A table of minimum direct gaps for crystals that contain cadmium

We used VASP 6.6.1 with PBE0 to calculate the minimum direct gaps of 11 crystals that contain cadmium, and the table summarizes what came out. We took structures that had already been relaxed with r2SCAN. The mean atomic mass listed in the table is taken from the formula rather than from the calculations.

| crystal | structure | minimum direct gap (eV) | mean atomic mass (u) |
|---|---|---|---|
| CdCu2SnSe4 | I-42m | 1.2 | 84 |
| CdSnO3 | R-3 | 3.6 | 56 |
| Zn4CdS5 | R3m | 3.4 | 53 |
| CdCu2GeSe4 | I-42m | 1.5 | 79 |
| ZnCd2Hg3Te3S3 | Cm | 0.8 | 114 |
| CdAg2SnS4 | Ama2 | 1.8 | 72 |
| Mg2BeCd2HgS6 | Pm | 3.4 | 56 |
| HfCdO3 | R-3 | 5.5 | 68 |
| Y2CdS4 | spinel | 2.8 | 60 |
| CdCu2SiSe4 | I-42m | 2.2 | 73 |
| Cd5Se2S3 | Cm | 2.4 | 82 |

There is a general tendency for the minimum direct gap to be smaller where the mean atomic mass is higher. HfCdO3 and Zn4CdS5 run against this tendency. Although the mean atomic mass of HfCdO3 is higher, 68 u as against 53 u, its minimum direct gap (5.5 eV) is larger than that of Zn4CdS5 (3.4 eV). Taken as a group, the 3 crystals that contain copper average 1.6 eV in minimum direct gap, against 3.0 eV for all other entries.